## Values of density, volume per atom and formation energy for crystals that contain arsenic

This table covers 7 crystals that contain arsenic. For each crystal it gives density, volume per atom and formation energy, as calculated with PBEsol in Quantum ESPRESSO 7.5.

| crystal | density (g/cm³) | volume per atom (Å³) | formation energy (eV/atom) |
|---|---|---|---|
| AlGa3SbAs3 (P3m1) | 4.99 | 24.260 | -0.2311 |
| Ga4SbAs2P (Pm) | 5.15 | 23.442 | -0.2452 |
| Ca2TiGeAs4 (I-4) | 4.26 | 24.390 | -0.5627 |
| Sr3As4 (Fdd2) | 4.82 | 27.702 | -0.9713 |
| InAsO4 (P3_121) | 4.70 | 14.945 | -1.3241 |
| CsRbAs2O4 (Pmc2_1) | 4.27 | 20.997 | -1.5096 |
| CsRb3As4O8 (Pm) | 4.17 | 20.356 | -1.5122 |

The formation energy is highest for AlGa3SbAs3 (-0.2311 eV/atom). It is lowest for CsRb3As4O8 (-1.5122 eV/atom). The formation energy and the density tend to rise together in this table. One exception is Ca2TiGeAs4. Its formation energy of -0.5627 eV/atom exceeds the -1.3241 eV/atom of InAsO4. Its density, 4.26 g/cm³, is nevertheless lower than the 4.70 g/cm³ of InAsO4. The 3 crystals that contain oxygen have a mean formation energy of -1.4486 eV/atom. For the others the mean is -0.5026 eV/atom.